# Crystals of two elements: calculated elastic constant C11 and bulk modulus

The table lists the elastic constant C11 and bulk modulus of 15 crystals of two elements. We calculate all values with LDA in GPAW.

| crystal | C11 (GPa) | bulk modulus (GPa) |
|---|---|---|
| NiGe (CsCl type) | 195 | 169.9 |
| CaLi2 (cubic Laves) | 27 | 17.9 |
| Al3Rh (P-6m2) | 172 | 113.9 |
| LaCu2 (P6/mmm) | 129 | 83.5 |
| LaGa2 (P6/mmm) | 172 | 77.9 |
| TiB (rock salt) | 465 | 195.8 |
| AgCl (zinc blende) | 50 | 48.9 |
| Si3Ge (R-3m) | 179 | 91.3 |
| CeO2 (fluorite) | 375 | 205.9 |
| ZrO2 (fluorite) | 586 | 270.6 |
| WSe2 (P6_3/mmc) | 212 | 55.1 |
| CoBi (NiAs type) | 205 | 136.6 |
| BP (P6_3/mmc) | 424 | 74.9 |
| W2Mo (I4/mmm) | 546 | 320.9 |
| YPd3 (Cu3Au type) | 222 | 162.4 |

The elastic constant C11 and the bulk modulus follow a common trend: where the elastic constant C11 is higher, the bulk modulus is usually higher too. One exception is BP: its elastic constant C11 is higher than that of NiGe (424 GPa against 195 GPa), yet its bulk modulus is lower (74.9 GPa against 169.9 GPa). The table spans elastic constant C11 values between 27 GPa, for CaLi2, and 586 GPa, for ZrO2.